# Mean nearest-neighbour distance, density and formation energy computed for crystals of two elements

Below are the mean nearest-neighbour distance, density and formation energy of 15 crystals of two elements. The calculations used PBEsol as implemented in VASP. Unlike the other columns, the mean atomic mass is fixed by the formula alone.

```
crystal              mean atomic mass (u)  mean nearest-neighbour distance (Å)  density (g/cm³)  formation energy (eV/atom)
Li4Au (R-3m)                        44.95                               2.7819             4.28                       -0.15
PdSi2 (fluorite)                    54.20                               2.4915             5.67                       -0.29
Ru2Si3 (P-4c2)                      57.28                               2.3203             6.98                       -0.67
HfAl2 (P6_3/mmc)                    77.48                               2.7321             7.60                       -0.45
TaSi2 (Cmcm)                        79.04                               2.5147             8.90                       -0.35
LaAg2 (cubic Laves)                118.22                               3.0235             8.91                       -0.17
FeNi3 (I4/mmm)                      57.98                               2.4631             9.10                       -0.06
NaPd3 (I4/mmm)                      85.56                               2.7855             9.26                        0.08
CoCu (R-3m)                         61.24                               2.4579             9.36                        0.14
PtSn4 (P4/nbm)                     133.98                               2.7979             9.49                       -0.32
CuRu2 (P4/mmm)                      88.56                               2.4534             9.90                        1.14
TaSb2 (I4/mcm)                     141.49                               2.8858            10.89                       -0.12
Pt2Si (Pnnm)                       139.41                               2.4209            15.54                       -0.49
Ta3Pt (Pm-3n)                      184.48                               2.6436            18.09                       -0.42
VIr3 (P6_3/mmc)                    156.90                               2.6572            19.11                       -0.52
```

Compared pair by pair, the crystal whose density is higher usually has the higher mean atomic mass too. The tendency does not hold for CoCu and LaAg2. Although CoCu has a higher density (9.36 g/cm³ against 8.91 g/cm³), its mean atomic mass of 61.24 u is lower than the 118.22 u of LaAg2. Comparing LaAg2 with CoCu, the heavier atoms point to a higher density for LaAg2. The larger volume per atom of LaAg2, 22.03 Å³ against 10.86 Å³, reverses this and makes LaAg2 the less dense crystal. Also compare FeNi3 with HfAl2. Although the density of FeNi3 is higher (9.10 g/cm³ versus 7.60 g/cm³), its mean atomic mass is lower (57.98 u versus 77.48 u). The volume per atom is 16.92 Å³ for HfAl2 and 10.58 Å³ for FeNi3. This difference more than makes up for the heavier atoms of HfAl2, which is why HfAl2 has the lower density. For the 3 entries that contain platinum, the mean density comes to 14.37 g/cm³. The other entries average 9.16 g/cm³.